**Mean nearest-neighbour distance and surface energy in a set of films that contain phosphorus**

The mean nearest-neighbour distance and surface energy tabulated here were calculated for 12 films that contain phosphorus. The calculations used PET-MAD-S 1.6 and were run in UPET 0.3.1.

```
crystal          crystal structure    film  mean nearest-neighbour distance (Å)  surface energy (J/m²)
BP(110)                zinc blende   8.0 Å                                1.923                   2.14
AlP(110)               zinc blende  11.6 Å                                2.343                   0.98
Cd2PI(11-20)                  P3m1  10.9 Å                                2.580                   0.28
GaInP2(11-20)                 P3m1  10.0 Å                                2.390                   0.65
TaNbAsP(010)                    Pc  14.5 Å                                2.527                   1.94
OsP2(010)                     Pnnm   5.9 Å                                2.246                   2.14
AlIn4As3P2(100)              I-4m2   6.3 Å                                2.531                   0.73
SrPd2P2(100)                I4/mmm   4.2 Å                                2.436                   0.84
Al2InP3(100)                  Imm2   4.0 Å                                2.328                   0.72
In5As3P2(11-20)                R3m   6.4 Å                                2.573                   0.68
InBAsP(100)                 Pmn2_1   5.5 Å                                2.109                   0.76
In3As2P(11-20)                P3m1   6.5 Å                                2.583                   0.66
```

Comparing TaNbAsP(010) with AlIn4As3P2(100) shows that similar mean nearest-neighbour distances (2.527 Å, 2.531 Å) can coexist with quite different surface energies (1.94 J/m², 0.73 J/m²). Crystals with a larger mean nearest-neighbour distance tend, on the whole, to have a lower surface energy. An exception is TaNbAsP(010) compared with Al2InP3(100): although the mean nearest-neighbour distance of TaNbAsP(010) is larger (2.527 Å against 2.328 Å), its surface energy is higher (1.94 J/m² against 0.72 J/m²). AlIn4As3P2(100) and GaInP2(11-20) also run against the tendency, in that the larger mean nearest-neighbour distance belongs to AlIn4As3P2(100) (2.531 Å, against 2.390 Å for GaInP2(11-20)), while the surface energy of AlIn4As3P2(100), 0.73 J/m², is higher than the 0.65 J/m² found for GaInP2(11-20). Averaged over the 6 crystals that contain indium, the surface energy is 0.70 J/m². For the remaining crystals the average is 1.39 J/m².